# Elastic constant C12, density and transverse speed of sound for crystals that contain cadmium

The elastic constant C12, density and transverse speed of sound given here for 7 crystals that contain cadmium come from LDA calculations in CP2K.

\begin{tabular}{lrrr}
\hline
crystal & C12 (GPa) & density (g/cm³) & transverse speed of sound (km/s) \\
\hline
CdSe (wurtzite) & 47.47 & 5.77 & 1.669 \\
ZnCd2Te3 (P3m1) & 34.64 & 5.93 & 1.725 \\
Cd3HgS4 (P-43m) & 57.99 & 5.65 & 1.773 \\
Zn2CdSe3 (P3m1) & 46.23 & 5.62 & 2.091 \\
Cd2Sn2TeSe3 (P4/mmm) & 27.95 & 6.90 & 2.104 \\
CdZnS2 (P3m1) & 55.00 & 4.69 & 2.297 \\
CdGeAs2 (I-42d) & 50.79 & 5.71 & 2.345 \\
\hline
\end{tabular}

The highest density belongs to Cd2Sn2TeSe3 (6.90 g/cm³), the lowest density to CdZnS2 (4.69 g/cm³). Crystals with a higher elastic constant C12 mostly have a lower density. The tendency fails for CdGeAs2 compared with Zn2CdSe3: elastic constant C12 50.79 GPa against 46.23 GPa, yet density 5.71 g/cm³ against 5.62 g/cm³, so its density is higher despite its higher elastic constant C12.